## Table: formation energy and Poisson's ratio of crystals that contain magnesium

Each row of the table is one of 12 crystals that contain magnesium. The columns hold formation energy and Poisson's ratio, and these were computed in MACE 0.3.16 with MACE-MPA-0.

| crystal | formation energy (eV/atom) | Poisson's ratio |
|---|---|---|
| MgAl7 (P-6m2) | 0.0273 | 0.3901 |
| MgCd5Se3S3 (Pm) | −0.7445 | 0.3571 |
| MgHg5Se3S3 (Pm) | −0.3505 | 0.3537 |
| MgZn2O3 (P3m1) | −1.9713 | 0.3508 |
| MgSiAs2 (Pna2_1) | −0.3083 | 0.3404 |
| Mg2Zn2Te3Se (R3m) | −0.7164 | 0.3228 |
| MgNi2Sn (Heusler) | −0.2781 | 0.3207 |
| MgZn2Te2Se (Cm) | −0.6933 | 0.3135 |
| Na4Mg4Sb3P (Cm) | −0.3602 | 0.3048 |
| Mg7V (Fm-3m) | 0.1695 | 0.2921 |
| MgZnH4Se2O10 (P-1) | −1.3201 | 0.2870 |
| MgNb2S4 (Pnnm) | −1.2641 | 0.2392 |

Of all the crystals here, MgAl7 has the highest Poisson's ratio, with 0.3901. The lowest Poisson's ratio is found for MgNb2S4, with 0.2392. The Poisson's ratio does not follow the formation energy in any obvious way. Neither one rises or falls with the other across the table.

It is worth remembering that some of these crystals exist only on paper. Calculations of this kind cannot show whether all of them can be made.